**Calculated density of states near the Fermi level, mean nearest-neighbour distance and formation energy for crystals that contain nitrogen**

We calculate the density of states near the Fermi level, mean nearest-neighbour distance and formation energy of 7 crystals that contain nitrogen with LDA, running VASP, and collect the results in this table. The mean atomic mass does not come from the calculations. It follows directly from the formula.

\begin{tabular}{lrrrrr}
\hline
crystal & structure & DOS within 0.2 eV of the Fermi level (states/eV per atom) & mean nearest-neighbour distance (Å) & formation energy (eV/atom) & mean atomic mass (u) \\
\hline
Zr5CN4 & R-3m & 0.303 & 2.27 & -1.9533 & 52.4 \\
Hf3N2 & R-3m & 0.387 & 2.23 & -1.8246 & 112.7 \\
Zr3MoN4 & P-6m2 & 0.550 & 2.21 & -1.6901 & 53.2 \\
NbAlN2 & P-3m1 & 0.278 & 2.08 & -1.4376 & 37.0 \\
ZrNbCN & I4\_1md & 0.324 & 2.22 & -1.2774 & 52.5 \\
Nb3Cr2N5 & P-6m2 & 0.430 & 2.11 & -1.2084 & 45.3 \\
TaNbN2 & P3m1 & 0.251 & 1.96 & -1.1027 & 75.5 \\
\hline
\end{tabular}

The table's largest mean nearest-neighbour distance belongs to Zr5CN4 (2.27 Å), its smallest to TaNbN2 (1.96 Å). Crystals with a higher formation energy mostly have a smaller mean nearest-neighbour distance. The tendency does not hold for ZrNbCN and Zr3MoN4. Although ZrNbCN has a higher formation energy (−1.2774 eV/atom, against −1.6901 eV/atom for Zr3MoN4), its mean nearest-neighbour distance of 2.22 Å is larger than the 2.21 Å of Zr3MoN4.